CP2K 2026.2 was used with PBE to calculate the electron affinity, ionisation energy and band gap of 18 films that contain germanium. The table gives the results. Relaxation of the structures was done first, with PBEsol.

| crystal | crystal structure | film | electron affinity (eV) | ionisation energy (eV) | band gap (eV) |
|---|---|---|---|---|---|
| BaMgGe(100) | P4/nmm | 4.6 Å | 1.8 | 2.0 | 0.267 |
| TiPtGe(110) | half-Heusler | 12.5 Å | 4.1 | 4.2 | 0.160 |
| Si2Ge3Sn(010) | Cm | 8.1 Å, H-capped | 3.1 | 4.3 | 1.166 |
| SiGe5(010) | Imm2 | 12.0 Å, H-capped | 3.7 | 4.4 | 0.758 |
| SiGe2(11-20) | P3m1 | 7.9 Å, H-capped | 3.3 | 4.5 | 1.220 |
| GeSnN2(010) | Ima2 | 7.7 Å | 3.4 | 4.7 | 1.313 |
| Si5Ge(11-20) | P3m1 | 7.8 Å, H-capped | 3.4 | 4.7 | 1.268 |
| TaGe2Sb(11-20) | R3m | 3.7 Å | 4.3 | 4.8 | 0.510 |
| Ge5Te3S2(010) | Cm | 4.0 Å | 3.4 | 4.9 | 1.449 |
| Si2GeC(100) | Pmn2_1 | 9.7 Å | 4.6 | 5.0 | 0.352 |
| SiGe(010) | Imm2 | 3.9 Å, H-capped | 2.9 | 5.0 | 2.071 |
| Si2GeSn(11-20) | P3m1 | 4.0 Å, H-capped | 2.6 | 5.2 | 2.635 |
| GeSe2(110) | I-42d | 12.2 Å | 4.5 | 5.9 | 1.413 |
| Ti2GeO6(001) | C2 | 17.8 Å | 3.6 | 7.0 | 3.364 |
| Ti2GeSnO8(001) | Immm | 9.8 Å | 5.9 | 7.1 | 1.261 |
| LiGeBO4(100) | I-4 | 11.3 Å | 3.8 | 7.2 | 3.462 |
| SiGeO4(001) | P-42_1m | 5.6 Å | 5.2 | 8.0 | 2.864 |
| GeO2(0001) | P3_221 | 19.0 Å | 5.0 | 8.4 | 3.396 |

The band gap ranges from 0.160 eV for TiPtGe(110) to 3.462 eV for LiGeBO4(100). The ionisation energy tends to follow the band gap. It is mostly higher where the band gap is larger. Check SiGe(010) and Ti2GeSnO8(001) for yourself. SiGe(010) has the larger band gap (2.071 eV, against 1.261 eV for Ti2GeSnO8(001)), yet its ionisation energy (5.0 eV) is lower than that of Ti2GeSnO8(001) (7.1 eV). The mean band gap is 2.869 eV for the 5 crystals that contain oxygen. It is 1.122 eV for the remaining ones.